Calculated Fermi velocities, crystals of four elements

We calculate Fermi velocities for 16 crystals of four elements with revPBE, running GPAW, and list the results below. Before these calculations, another method, PBEsol, relaxes the crystal structures. We take the mean atomic mass from the formula, not from the calculations.

| crystal | structure | mean Fermi velocity (×10⁵ m/s) | mean atomic mass (u) |
|---|---|---|---|
| IrRuGePb | P4mm | 3.991 | 143.3 |
| TaIrRuGe | P4mm | 5.727 | 136.7 |
| NiIrRuGe | P4mm | 3.007 | 106.2 |
| IrRuSiGe | P4mm | 4.997 | 98.5 |
| FeCoNiPt | Pmmm | 3.546 | 92.1 |
| HfMoCN | P4/mmm | 5.255 | 75.1 |
| FeCoNiPd | Pmmm | 3.420 | 70.0 |
| AlInSbN | Pmm2 | 7.710 | 69.4 |
| MnFeNiPd | P3m1 | 2.715 | 69.0 |
| AlGaSbN | Pmm2 | 7.635 | 58.1 |
| SnGeSiC | Pmm2 | 8.458 | 57.9 |
| GaCuSeO | R3m | 3.009 | 57.1 |
| MgCrPBr | Pmm2 | 2.773 | 46.8 |
| GaCuSO | P3m1 | 3.603 | 45.3 |
| AlBSbN | Pmm2 | 6.477 | 43.4 |
| ZrVCN | P3m1 | 2.681 | 42.0 |

For this set, knowing the Fermi velocity tells us little about the mean atomic mass. A close match in Fermi velocity (3.007 ×10⁵ m/s for NiIrRuGe, 3.009 ×10⁵ m/s for GaCuSeO) goes with a clear difference in mean atomic mass (106.2 u against 57.1 u).